# Table of minimum direct gap and electron affinity for a set of films that contain sulfur

Calculations with PBE+D3(BJ) in CP2K 2026.2 have now been completed for 10 films that contain sulfur, and the table presents the resulting minimum direct gap and electron affinity. Structural relaxation had been carried out in advance with PBEsol, and the resulting geometries were used as given.

```
crystal,crystal structure,film,minimum direct gap (eV),electron affinity (eV)
CuSbS2(100),Pnma,12.0 Å,0.430,4.7
ZnS(11-20),wurtzite,5.7 Å,2.868,3.4
Zn2SeS(010),Pmc2_1,13.4 Å,1.767,3.9
MgS(110),rock salt,9.2 Å,1.268,3.8
CdPbS2(10-10),R-3m,6.9 Å,1.358,4.2
GaCu2BS4(100),I-4,10.2 Å,1.170,4.5
Zn3HgS4(11-20),P3m1,5.8 Å,2.178,3.9
AgBi2S3Br(010),P2_1/m,10.0 Å,1.196,4.2
AgGaS2(110),I-42d,8.0 Å,1.855,4.2
Mg3Se2S(100),I-4m2,8.3 Å,2.890,3.4
```

For the 3 entries that contain zinc, the mean electron affinity amounts to 3.7 eV, as against 4.1 eV for the remainder. In general, the larger the electron affinity, the smaller the minimum direct gap, with some exceptions. This does not hold for AgGaS2(110) and MgS(110). The electron affinity is 4.2 eV for AgGaS2(110) and 3.8 eV for MgS(110), while the minimum direct gap is 1.855 eV and 1.268 eV, so the minimum direct gap of AgGaS2(110) is larger.